**Band gap and shear modulus calculated for crystals that contain sulfur**

The following table contains band gap and shear modulus for 15 crystals that contain sulfur. The values were calculated with the unnamed plane-wave code at the r2SCAN level.

| crystal | band gap (eV) | shear modulus (GPa) |
|---|---|---|
| FeTeS (Pmn2_1) | 0.74 | 93.5 |
| LiCuS (P-42m) | 1.10 | 36.6 |
| BeCu3S4 (P-43m) | 0.00 | 33.2 |
| Cu2ZnSnS4 (I-42m) | 0.33 | 31.9 |
| CaSn3Se3S (Pm-3m) | 0.00 | 30.3 |
| Pb4Se3S (Pm-3m) | 0.52 | 29.4 |
| CuInS2 (I-42d) | 0.36 | 27.2 |
| Mg2Zn2SeS3 (P3m1) | 2.45 | 25.6 |
| InCuSeS (Cc) | 0.25 | 25.4 |
| Sr4Te3S (Pm-3m) | 2.29 | 24.5 |
| ScAgS2 (P3m1) | 1.83 | 20.7 |
| Cd3SeS2 (Imm2) | 1.30 | 16.4 |
| Li2In4Bi2Se3S (C2) | 0.00 | 15.5 |
| CdHgTeS (P-4m2) | 0.15 | 11.9 |
| Li3VS4 (P-43m) | 2.18 | 6.7 |

Of all entries, the shear modulus is highest for FeTeS (93.5 GPa) and lowest for Li3VS4 (6.7 GPa). Within this set of crystals, the band gap shows no evident dependence on the shear modulus.